For 12 crystals that contain niobium, the table reports the Debye temperature and shear modulus. All entries come from PET-MAD-S 1.6 calculations that we run in UPET.

| crystal | structure | elastic Debye temperature (K) | shear modulus (GPa) |
|---|---|---|---|
| NbGaN2 | P3m1 | 521.19 | 83.66 |
| Li2NbVO6 | R3 | 528.02 | 49.12 |
| Nb2PbO6 | P-31m | 353.05 | 41.46 |
| Ta3Nb | P4/mmm | 182.25 | 29.40 |
| Hf2TaNbC4 | Imma | 540.50 | 167.50 |
| TaNbC2 | P2/m | 510.37 | 131.31 |
| ZrNb3N4 | R-3m | 495.04 | 86.91 |
| ZrHfNbN3 | Imm2 | 470.45 | 98.80 |
| HfNb2VN4 | P-6m2 | 657.47 | 178.75 |
| Nb4CN3 | Pmn2_1 | 710.31 | 185.60 |
| Nb2AsN | Pc | 446.59 | 83.77 |
| NbSiC2 | R3m | 643.79 | 96.51 |

The Debye temperature and the shear modulus follow a common trend: where the Debye temperature is higher, the shear modulus is usually higher too. The trend does not hold for Li2NbVO6 and ZrHfNbN3. Although the Debye temperature of Li2NbVO6 is higher (528.02 K against 470.45 K), its shear modulus is lower (49.12 GPa against 98.80 GPa).

The table spans Debye temperature values between 182.25 K, for Ta3Nb, and 710.31 K, for Nb4CN3. For the 4 entries that contain carbon, the average Debye temperature comes to 601.24 K, while the remaining entries average 456.76 K.